## Computed volume per atom and elastic constant C12 of crystals of space group R32 that contain oxygen

Listed are 14 crystals of space group R32 that contain oxygen with their volume per atom and elastic constant C12, as calculated in SevenNet 0.13.0 with SevenNet-l3i5. Mean atomic masses were taken from the formulas and were not a result of the calculations.

| crystal | volume per atom (Å³) | mean atomic mass (u) | C12 (GPa) |
|---|---|---|---|
| ScAlO3 | 10.34 | 23.99 | 154.4 |
| Sc3AlO6 | 11.12 | 25.78 | 153.9 |
| LaGa3B4O12 | 10.25 | 29.17 | 190.9 |
| Ca6Ti2ZnCoO12 | 12.40 | 29.66 | 93.7 |
| Sc4S3O3 | 16.07 | 32.40 | 104.5 |
| ScGaO3 | 11.02 | 32.54 | 148.5 |
| ScInO3 | 12.63 | 41.55 | 141.3 |
| MnSnO3 | 12.54 | 44.33 | 127.9 |
| CoSnO3 | 11.82 | 45.13 | 129.6 |
| CuSnO3 | 11.73 | 46.05 | 163.4 |
| ZnSnO3 | 11.92 | 46.42 | 136.7 |
| La3AlO6 | 15.65 | 53.97 | 113.6 |
| HgGeO3 | 12.25 | 64.24 | 172.1 |
| HgPbO3 | 15.28 | 91.16 | 117.9 |

The highest elastic constant C12 was found for LaGa3B4O12, at 190.9 GPa. The lowest elastic constant C12 was that of Ca6Ti2ZnCoO12, at 93.7 GPa. On the whole, a larger volume per atom went with a lower elastic constant C12 in this table. Against this tendency, HgGeO3 had a larger volume per atom than ScGaO3 (12.25 Å³ and 11.02 Å³) but a higher elastic constant C12 (172.1 GPa and 148.5 GPa). Going down the group in ScAlO3 154.4 GPa, ScGaO3 148.5 GPa, ScInO3 141.3 GPa, the elastic constant C12 decreased at every step. With a volume per atom of 12.40 Å³, Ca6Ti2ZnCoO12 was close to HgGeO3 at 12.25 Å³. In elastic constant C12, however, the two stood apart, at 93.7 GPa and 172.1 GPa.